## Density, formation energy and volume per atom for a set of crystals of space group P-4m2

VASP 6.6.1 was used to compute the density, formation energy and volume per atom of 6 crystals of space group P-4m2 with optB88-vdW. The table collects the results. No calculation went into the mean atomic mass. The formula determines it.

```
crystal,density (g/cm³),formation energy (eV/atom),volume per atom (Å³),mean atomic mass (u)
Zr2AlSb3,6.908,-0.58,23.024,95.79
Zr2PdSb3,7.938,-0.60,22.806,109.02
Zr2CuSb3,7.530,-0.47,22.466,101.88
ScInCdC2,5.560,0.72,17.693,59.24
TaAl2W5,15.078,-0.10,15.888,144.26
GePbC2,8.249,0.99,15.291,75.96
```

- TaAl2W5 has the highest density in the table, at 15.078 g/cm³. ScInCdC2 has the lowest, at 5.560 g/cm³.
- Crystals with a higher mean atomic mass mostly have a higher density as well. The rule is not strict, though.
- Zr2CuSb3 and GePbC2 go against the trend. The mean atomic mass is 101.88 u for Zr2CuSb3 and 75.96 u for GePbC2. But the density is 7.530 g/cm³ for Zr2CuSb3 and 8.249 g/cm³ for GePbC2, so it is lower for Zr2CuSb3.
- Why is Zr2CuSb3 less dense than GePbC2, when its atoms are heavier? They take up more room: 22.466 Å³ per atom against 15.291 Å³. That extra room more than makes up for the extra mass.